Grüneisen parameter, bulk modulus, c-axis thermal expansion coefficient at 300 K and entropy at 298 K of crystals that contain molybdenum

Calculated Grüneisen parameter, bulk modulus, c-axis thermal expansion coefficient at 300 K and entropy at 298 K for 10 crystals that contain molybdenum (PBEsol, VASP 6.6.1).

```
crystal,structure,Grüneisen parameter at 300 K,bulk modulus (GPa),c-axis thermal expansion coefficient at 300 K (×10⁻⁶/K),entropy at 298 K (J/(K·mol of atoms))
TiMoN2,P-6m2,1.518,332.92,3.74,13
ZrMoN2,P-6m2,1.777,300.57,-16.70,19
MoB2,P6_3/mmc,1.251,298.84,4.01,12
WMo2,I4/mmm,1.676,296.15,4.83,30
WMo3,P4/mmm,1.684,294.71,4.41,30
NiRu2Mo,P-6m2,2.308,285.57,8.66,33
MoP,NiAs type,1.745,236.49,6.27,23
WMoSi4,P4/mmm,1.670,226.43,7.17,21
MoSiGe,I4mm,1.763,197.32,9.68,24
Al5Mo,P6_322,1.628,127.08,9.40,23
```

Range of c-axis thermal expansion coefficient at 300 K: from -16.70 ×10⁻⁶/K for ZrMoN2 up to 9.68 ×10⁻⁶/K for MoSiGe. Most crystals with a larger c-axis thermal expansion coefficient at 300 K have a lower bulk modulus, but the trend is not strict. Against the trend, TiMoN2 has a bulk modulus of 332.92 GPa, higher than the 300.57 GPa of ZrMoN2, even though its c-axis thermal expansion coefficient at 300 K of 3.74 ×10⁻⁶/K is larger than the -16.70 ×10⁻⁶/K of ZrMoN2.